Below are the densities of states near the Fermi level of 10 crystals that contain zirconium. These were computed, not measured. We used LDA (VWN) as run in FLEUR. We did not relax the structures here. That had been done earlier with PBEsol. The mean atomic mass came from the formula alone, not from the calculations.

```
crystal      structure  DOS within 0.2 eV of the Fermi level (states/eV per atom)  mean atomic mass (u)
Zr3Hf       Cu3Au type                                                      1.409                113.04
ZrAg            P4/nmm                                                      0.564                 99.55
Zr3Sn            Pm-3n                                                      1.423                 98.10
ZrHfN2            C2/m                                                      0.252                 74.43
ZrNiGe2         Pmc2_1                                                      0.570                 73.79
ZrTi2TaSi4        Pmmm                                                      0.581                 60.03
ZrSnS4            Cmmm                                                      0.098                 56.36
ZrNbMo2N4         Cmmm                                                      0.587                 54.01
Zr2CO             R-3m                                                      0.299                 52.61
ZrVSiC          P4/mmm                                                      0.584                 45.57
```

We looked for a link between mean atomic mass and density of states near the Fermi level. The table showed none that was clear. Compare ZrAg with Zr3Sn. Their mean atomic mass values were close, 99.55 u and 98.10 u. Their density of states near the Fermi level values, 0.564 states/eV per atom and 1.423 states/eV per atom, were clearly apart.

Whether each crystal can be made was not settled by these calculations. Some are paper crystals only.